We calculated the mean nearest-neighbour distance and electron affinity of 16 films with (110) faces using PBE as implemented in CP2K. The table below collects the values.

```
crystal          crystal structure                     film  mean nearest-neighbour distance (Å)  electron affinity (eV)
AgGaS2(110)                  I-42d                    8.2 Å                                 2.33                    4.25
LiCl(110)                        –   7 Å, Li at the surface                                 2.37                    1.67
ZnO(110)               zinc blende                    4.9 Å                                 1.92                    4.41
Al5B2N7(110)                     –   11 Å, B at the surface                                 1.75                    5.40
Ge6As2N4O3(110)                  –   9 Å, As at the surface                                 1.88                    4.91
Ta2O5(110)                    Cmmm                   11.0 Å                                 1.90                    4.10
Y2Si2O7(110)                  C2/m                   10.7 Å                                 1.75                    2.09
AlCuS2(110)                  I-42d                    3.8 Å                                 2.22                    3.14
AlN(110)                         –  11 Å, Al at the surface                                 1.86                    2.96
HgTe(110)                        –  14 Å, Te at the surface                                 2.84                    4.27
HfC(110)               zinc blende                    7.1 Å                                 2.10                    2.96
PbS(110)                 rock salt                   12.7 Å                                 2.80                    3.40
InSb(110)              zinc blende                    9.3 Å                                 2.87                    3.86
BAs(110)               zinc blende                   13.5 Å                                 2.06                    4.54
SiO2(110)                   rutile                   12.0 Å                                 1.74                    4.33
AlP(110)               zinc blende                   11.7 Å                                 2.36                    4.42
```

No clear link between the mean nearest-neighbour distance and the electron affinity emerged from these values. AgGaS2(110) and LiCl(110) had nearly the same mean nearest-neighbour distance, 2.33 Å and 2.37 Å, but clearly different electron affinities: 4.25 eV and 1.67 eV. At one end of the range was InSb(110), with a mean nearest-neighbour distance of 2.87 Å. At the other was SiO2(110), with 1.74 Å.